The values in the table are computed ones: the band gap and mean nearest-neighbour distance of 8 sheets that contain aluminium, from PBEsol runs in GPAW.

| crystal | band gap (eV) | mean nearest-neighbour distance (Å) |
|---|---|---|
| VAlS4 | 0.000 | 2.343 |
| VAlSe4 | 0.000 | 2.477 |
| VAlTe4 | 0.000 | 2.710 |
| Al3BP4 | 1.403 | 2.059 |
| AlGa3Te2Se2 | 1.456 | 2.515 |
| CrAlBr6 | 1.771 | 2.486 |
| Al5GaTe3Se3 | 1.870 | 2.507 |
| Al4In2TeSe3S2 | 2.022 | 2.431 |

In the mean nearest-neighbour distance column the two ends are VAlTe4 and Al3BP4: VAlTe4 has the largest mean nearest-neighbour distance with 2.710 Å, and Al3BP4 the smallest mean nearest-neighbour distance with 2.059 Å. We looked for a trend between the band gap and the mean nearest-neighbour distance here and found none worth stating.